Worked example: density of states near the Fermi level and mean nearest-neighbour distance of films with (001) faces that contain nitrogen

In this exercise we look at 8 films with (001) faces that contain nitrogen. For each one, the density of states near the Fermi level and mean nearest-neighbour distance were calculated with PBE, using CP2K.

```json
[
  {"crystal": "Ti2N(001)", "crystal structure": "I4_1/amd", "film": "11.0 Å", "DOS within 0.2 eV of the Fermi level (states/eV per atom)": 0.64, "mean nearest-neighbour distance (Å)": 2.06},
  {"crystal": "HfTi2N3(001)", "crystal structure": "Immm", "film": "4.6 Å", "DOS within 0.2 eV of the Fermi level (states/eV per atom)": 0.52, "mean nearest-neighbour distance (Å)": 2.12},
  {"crystal": "TaNb2CN2(001)", "crystal structure": "Immm", "film": "14.0 Å", "DOS within 0.2 eV of the Fermi level (states/eV per atom)": 0.48, "mean nearest-neighbour distance (Å)": 2.15},
  {"crystal": "Ti2NbCN2(001)", "crystal structure": "Immm", "film": "13.7 Å", "DOS within 0.2 eV of the Fermi level (states/eV per atom)": 0.43, "mean nearest-neighbour distance (Å)": 2.11},
  {"crystal": "TiN(001)", "crystal structure": "rock salt", "film": "6.4 Å", "DOS within 0.2 eV of the Fermi level (states/eV per atom)": 0.40, "mean nearest-neighbour distance (Å)": 2.06},
  {"crystal": "HfN(001)", "crystal structure": "rock salt", "film": "11.3 Å", "DOS within 0.2 eV of the Fermi level (states/eV per atom)": 0.31, "mean nearest-neighbour distance (Å)": 2.22},
  {"crystal": "Zr3CN2(001)", "crystal structure": "I4/mmm", "film": "6.9 Å", "DOS within 0.2 eV of the Fermi level (states/eV per atom)": 0.25, "mean nearest-neighbour distance (Å)": 2.26},
  {"crystal": "ScN(001)", "crystal structure": "rock salt", "film": "13.4 Å", "DOS within 0.2 eV of the Fermi level (states/eV per atom)": 0.01, "mean nearest-neighbour distance (Å)": 2.21}
]
```

Here the two properties run against each other: where the density of states near the Fermi level is higher, the mean nearest-neighbour distance is usually smaller. Compare HfTi2N3(001) and TiN(001). HfTi2N3(001) has the higher density of states near the Fermi level, 0.52 states/eV per atom against 0.40 states/eV per atom. But its mean nearest-neighbour distance, 2.12 Å, is larger than the 2.06 Å of TiN(001).